# Computed change in volume per atom and distance to the site's neighbours for point defects in crystals that contain germanium

Calculation setup: r2SCAN, code unnamed. The table gives change in volume per atom and distance to the site's neighbours for 21 point defects in crystals that contain germanium.

```
crystal      crystal structure                                              defect  change in volume (%)  mean distance to neighbours (Å)
CaHgGeSe3                  P-6                          Al-doped, cell of 36 atoms                -1.979                            2.288
HfGe2Sn                    R3m                                            12.5% As                -0.457                            2.664
Ge2Sn2C                     Cm                                            8.33% In                -0.427                            2.307
Ta2NbGe6                  C222                          Ti-doped, cell of 36 atoms                -0.172                            2.776
Ti6SiGe2                 P-62m                          As-doped, cell of 54 atoms                 0.081                            2.590
GeSnSb2Te5                  Cm                          Cl-doped, cell of 36 atoms                 0.318                            3.154
ZnCu2GeTe4                 I-4     25% Co, +0.8% biaxial strain in the (001) plane                 0.450                            2.560
Ti2Pt2SiGe               P-4m2  12.5% Ta, −0.75% biaxial strain in the (001) plane                 0.589                            2.534
ThGeTe                  I4/mmm                                              10% Sn                 0.983                            3.117
MgCu2GeTe4               I-42m                          Ag-doped, cell of 40 atoms                 1.156                            2.756
CdAg2GeTe4               I-42m                          Sn-doped, cell of 32 atoms                 1.298                            2.781
ZnGeSb2                  I-42d                          Al-doped, cell of 32 atoms                 1.341                            2.689
SiGe3                     P3m1                          Sb-doped, cell of 48 atoms                 1.420                            2.625
CuAgHgGeTe4                I-4                          Sb-doped, cell of 32 atoms                 1.923                            2.861
Si5Ge7Sn2                 Imm2                          In-doped, cell of 28 atoms                 1.939                            2.609
GeSnO4                      Pc                          Al-doped, cell of 24 atoms                 2.062                            1.745
Ge2Sn3                    R-3m                          Bi-doped, cell of 30 atoms                 2.309                            2.907
CaTiGeO5                  C2/c                          Bi-doped, cell of 32 atoms                 2.359                            2.090
Ge3N4                     P31c                          Nb-doped, cell of 28 atoms                 2.915                            1.976
CaMgSi2Ge2                 R3m                          Bi-doped, cell of 24 atoms                 3.699                            2.728
GeO2                    rutile                                            12.5% Pb                 6.104                            2.088
```

There is no discernible trend of change in volume per atom with distance to the site's neighbours among these entries. For the 3 entries that contain oxygen, the average distance to the site's neighbours comes to 1.974 Å, and for the remainder to 2.662 Å.